# Calculated ionisation energy and band gap of films that contain oxygen

This page gathers ionisation energy and band gap for 8 films that contain oxygen. None of these numbers are measured. They come from AM05 calculations run in Quantum ESPRESSO. Before running these calculations, we relaxed all structures with PBEsol.

| crystal | crystal structure | film | ionisation energy (eV) | band gap (eV) |
|---|---|---|---|---|
| Cd2SnO4(010) | – | 10 Å, Cd at the surface | 5.840 | 0.683 |
| ZnO(110) | zinc blende | 9.7 Å | 5.939 | 1.156 |
| SiO2(100) | P4_12_12 | 5.0 Å | 8.489 | 5.689 |
| TiO2(010) | Pbca | 13.8 Å | 7.689 | 2.320 |
| GeO2(001) | rutile | 7.2 Å | 6.929 | 0.572 |
| Al3GaO6(100) | – | 12 Å, Ga at the surface | 7.078 | 3.651 |
| CdGeSnO4(010) | – | 10 Å, Ge at the surface | 5.943 | 1.480 |
| TiSiO4(001) | P2_1 | 4.8 Å | 6.200 | 1.061 |

Crystals with a higher ionisation energy tend to have a larger band gap as well, though not in every case. Compare GeO2(001) with ZnO(110): GeO2(001) has a higher ionisation energy (6.929 eV versus 5.939 eV), and still its band gap of 0.572 eV is smaller than the 1.156 eV of ZnO(110). SiO2(100) comes out on top in ionisation energy, at 8.489 eV, while Cd2SnO4(010) sits at the bottom with 5.840 eV.